**Table of change in volume per atom, density of states near the Fermi level and distance to the site's neighbours for point defects in crystals that contain iridium**

Listed here are 9 point defects in crystals that contain iridium with their change in volume per atom, density of states near the Fermi level and distance to the site's neighbours. The values were calculated with LDA, using the unnamed plane-wave code.

\begin{tabular}{lrrrrr}
\hline
crystal & crystal structure & defect & change in volume (\%) & DOS within 0.4 eV of the Fermi level (states/eV per atom) & mean distance to neighbours (Å) \\
\hline
CeIr2Si2 & P4/nmm & Ga-doped, cell of 30 atoms & 0.7 & 1.2 & 2.48 \\
Cr3Fe3Ir2 & P-6m2 & Ni-doped, cell of 24 atoms & 0.1 & 1.0 & 2.52 \\
Ti3IrSi4 & Pm & 12.5\% Bi & 8.3 & 0.6 & 2.88 \\
IrRu3O8 & P2/m & 12.5\% N & 0.3 & 0.6 & 1.90 \\
Ba2IrO4 & I4/mmm & P-doped, cell of 35 atoms & 3.2 & 0.5 & 2.21 \\
Al6CuIrMo & I4mm & Li-doped, cell of 36 atoms & 0.9 & 0.5 & 2.58 \\
BaGa6Ir & P4/mmm & K-doped, cell of 32 atoms & -0.3 & 0.4 & 3.38 \\
CoPdIr2Si8 & Cmmm & Fe-doped, cell of 24 atoms & -2.5 & 0.3 & 2.30 \\
YIr2Si2 & I4/mmm & Ge-doped, cell of 25 atoms & 0.7 & 0.3 & 2.44 \\
\hline
\end{tabular}

The distance to the site's neighbours and the density of states near the Fermi level show no clear relation in this table.